**Crystals that contain lithium: calculated effective electron mass and band gap**

The table lists 8 crystals that contain lithium with their effective electron mass and band gap, calculated with vdW-DF-C09 in SIESTA. Before these calculations, the crystal structures had been relaxed with PBEsol. Unlike the other columns, the mean atomic mass comes directly from the formula, not from the calculations.

| crystal | mean atomic mass (u) | electron mass (mₑ) | band gap (eV) |
|---|---|---|---|
| Li3TlH8N4 (I-4) | 18 | 1.264 | 1.713 |
| Li2S (Pnma) | 15 | 0.803 | 3.849 |
| Li4TaAlO6 (Amm2) | 28 | 1.401 | 3.107 |
| SrLi2Nb2O7 (I4/mmm) | 33 | 0.396 | 1.486 |
| KLi3H8N4 (I-4) | 8 | 0.551 | 2.259 |
| Li2H6SeSO10 (P1) | 15 | 0.889 | 4.011 |
| Li3InH8N4 (I-4) | 12 | 1.133 | 1.271 |
| Li3AgH8N4 (I-4) | 12 | 0.505 | 1.835 |

The effective electron mass does not follow the band gap in any clear way here. Among these crystals, Li3InH8N4 has the smallest band gap, 1.271 eV, while that of Li2H6SeSO10 is largest, 4.011 eV.